Below are 15 elemental crystals with their density and volume per atom, each calculated with r2SCAN+rVV10 using VASP 6.6.1.

```
crystal	density (g/cm³)	volume per atom (Å³)
Ca (Pm-3m)	1.59	41.9
Si (diamond)	2.33	20.0
Sr (fcc)	2.58	56.3
Si (P6/mmm)	3.15	14.8
Ti (bcc)	4.64	17.1
As (P6/mmm)	5.04	24.7
Sn (diamond)	5.64	34.9
Zr (bcc)	6.66	22.7
Zn (hcp)	7.68	14.1
Mo (hcp)	10.00	15.9
Mo (bcc)	10.21	15.6
Au (bcc)	18.80	17.4
Pt (bcc)	21.05	15.4
Os (bcc)	21.83	14.5
Os (hcp)	22.56	14.0
```

Of all the crystals listed, Os (hcp) has the highest density (22.56 g/cm³) and Ca the lowest (1.59 g/cm³). On the whole, a larger volume per atom goes with a lower density, but not in every case. The trend does not hold for Au and Si (P6/mmm). With 17.4 Å³ against 14.8 Å³, Au has the larger volume per atom, and still its density, at 18.80 g/cm³, is higher than that of Si (P6/mmm), at 3.15 g/cm³. Although the atoms of Au take up more room than those of Si (P6/mmm), Au is denser. This is because its mean atomic mass is higher, 197 u compared with 28 u. Sn and Si (diamond) also go against the tendency. The volume per atom of Sn is larger (34.9 Å³ against 20.0 Å³), but its density (5.64 g/cm³) is higher than that of Si (diamond) (2.33 g/cm³). For Sn the volume per atom is larger than for Si (diamond), but the mean atomic mass is larger too, 119 u against 28 u. The heavier atoms are what make Sn the denser crystal. With almost equal volume per atom (17.1 Å³ for Ti, 17.4 Å³ for Au), these two still differ clearly in density: 4.64 g/cm³ against 18.80 g/cm³.